Mean nearest-neighbour distance and density of states near the Fermi level across crystals that contain molybdenum

VASP 6.6.1 calculations with PBE gave the mean nearest-neighbour distance and density of states near the Fermi level of the 14 crystals that contain molybdenum set out in the table. Mean atomic masses are worked out from the formulae alone and are not part of the computed results.

| crystal | structure | mean nearest-neighbour distance (Å) | DOS within 0.2 eV of the Fermi level (states/eV per atom) | mean atomic mass (u) |
|---|---|---|---|---|
| MoB2 | R-3m | 1.9381 | 0.321 | 39 |
| Nb2Mo4N3 | C2/m | 2.0957 | 0.629 | 68 |
| W2MoN3 | Immm | 2.1399 | 0.614 | 84 |
| NbMoS3 | P2_1/m | 2.4291 | 0.358 | 57 |
| TaWMoP3 | R3 | 2.4814 | 0.504 | 92 |
| TaCo6Mo | P-6m2 | 2.4846 | 1.030 | 79 |
| Cr2Mo | cubic Laves | 2.5436 | 1.585 | 67 |
| Hf3MoSi4 | Pm | 2.5621 | 0.490 | 93 |
| GaMoSi | P3_212 | 2.5918 | 0.514 | 65 |
| VMo | Cmmm | 2.6327 | 0.878 | 73 |
| CuIrMo2 | Pmm2 | 2.7060 | 0.712 | 112 |
| TiMo5 | P4/mmm | 2.7257 | 0.552 | 88 |
| NbW2Mo2 | C2/m | 2.7399 | 0.465 | 130 |
| W5Mo | Cmmm | 2.7537 | 0.491 | 169 |

By and large, the mean nearest-neighbour distance rises with the mean atomic mass. Crystals whose mean atomic mass is higher tend to have a mean nearest-neighbour distance that is larger. It does not hold for W2MoN3 against GaMoSi: mean atomic mass 84 u against 65 u, but mean nearest-neighbour distance 2.1399 Å against 2.5918 Å, so the mean nearest-neighbour distance of W2MoN3 is smaller. Nb2Mo4N3 and Cr2Mo have almost the same mean atomic mass (68 u and 67 u), yet their values of mean nearest-neighbour distance differ clearly: 2.0957 Å against 2.5436 Å. The mean nearest-neighbour distance is largest for W5Mo (2.7537 Å) and smallest for MoB2 (1.9381 Å).